Results: density, band gap, effective electron mass and mean nearest-neighbour distance of crystals of four elements

All 9 crystals of four elements in the table were calculated in VASP 6.6.1 with rev-vdW-DF2, and the density, band gap, effective electron mass and mean nearest-neighbour distance given are the resulting values.

```
crystal             density (g/cm³)  band gap (eV)  electron mass (mₑ)  mean nearest-neighbour distance (Å)
GaB3P2N2 (P-6m2)              2.899           0.70                0.36                                 1.78
MgSi2GeO6 (R3)                3.545           2.96                1.18                                 1.82
SnH4N2F2 (C2/m)               3.678           3.02                0.41                                 1.32
Ga5In3Se6S2 (P3m1)            4.915           0.56                0.10                                 2.52
Ge8TeSe5S2 (Pm)               5.138           0.62                0.26                                 2.55
Mg2CdSn5Se8 (Pm)              5.191           0.71                0.26                                 2.70
Ti2GePbO6 (P4mm)              6.014           1.47                1.06                                 1.96
Bi2BrClO2 (P4mm)              7.837           2.33                0.40                                 2.60
WMoTe3Se (Pmm2)               8.465           0.67                0.55                                 2.67
```

Crystals with a larger effective electron mass mostly show a larger band gap as well, with some exceptions. Comparing Ti2GePbO6 and SnH4N2F2 shows an exception. The effective electron mass is larger for Ti2GePbO6 (1.06 mₑ) than for SnH4N2F2 (0.41 mₑ). The band gap, however, is smaller for Ti2GePbO6 (1.47 eV) than for SnH4N2F2 (3.02 eV). The 3 crystals that contain oxygen have a mean effective electron mass of 0.88 mₑ, compared with 0.32 mₑ for the rest.

Calculations of this kind do not show whether all of these crystals can be made, and some of them exist only on paper.